We start with a table of 11 crystals that contain sodium. Its columns show the formation energy and density of states near the Fermi level, each calculated with Quantum ESPRESSO at the PBEsol level.

| crystal | structure | formation energy (eV/atom) | DOS within 0.2 eV of the Fermi level (states/eV per atom) |
|---|---|---|---|
| Na6TeC | Pmmm | 0.26 | 0.26 |
| Na6SeC | Pmmm | 0.17 | 0.30 |
| Na6CS | Pmmm | 0.15 | 0.30 |
| Na2CdFeAs2 | P-4m2 | −0.15 | 0.72 |
| NaYBi | I4/mmm | −0.45 | 0.64 |
| NaNiSe2 | C2/c | −0.46 | 0.67 |
| NaAgHgO2 | I4mm | −0.58 | 0.11 |
| NaLiIr2O6 | R3 | −1.10 | 0.57 |
| NaTiBrN | R3m | −1.11 | 0.41 |
| Na4VO4 | I-4 | −1.86 | 0.20 |
| Na2VMoO4 | C2/m | −1.90 | 0.37 |

There is no clear link between the formation energy and the density of states near the Fermi level among these crystals. The highest density of states near the Fermi level in this table is that of Na2CdFeAs2, 0.72 states/eV per atom, while the lowest is that of NaAgHgO2, 0.11 states/eV per atom.